For 12 crystals of space group Pm, the table gives the minimum direct gaps. These are calculated values, obtained with HSE06@PBE in GPAW. The crystal structures used here had been relaxed beforehand with PBE. Note the difference in origin: the mean atomic mass follows from the formula, while the other values were calculated.

```
crystal	minimum direct gap (eV)	mean atomic mass (u)
Al3GaO6	4.84	24.7
LiAgCO3	4.08	29.1
Si4GeSnN8	4.15	29.7
Al3GaP2N2	1.59	30.1
Si5PbN8	2.92	32.8
ZrSiGeN4	3.19	35.4
Sn2CN4	0.85	43.6
YGa3N4	2.54	44.3
Ga3InN4	1.90	47.5
ZnCdGe2O4	1.65	48.4
In3BP4	0.79	59.9
Na2BiH2I	1.66	64.0
```

The minimum direct gap is largest for Al3GaO6, at 4.84 eV, and smallest for In3BP4, at 0.79 eV. The mean atomic mass and the minimum direct gap tend to move in opposite directions: crystals with a higher mean atomic mass usually have a smaller minimum direct gap. One exception: YGa3N4 has a higher mean atomic mass than Al3GaP2N2 (44.3 u against 30.1 u), while its minimum direct gap is larger (2.54 eV against 1.59 eV). The 3 crystals that contain oxygen have a mean minimum direct gap of 3.52 eV, the others one of 2.18 eV.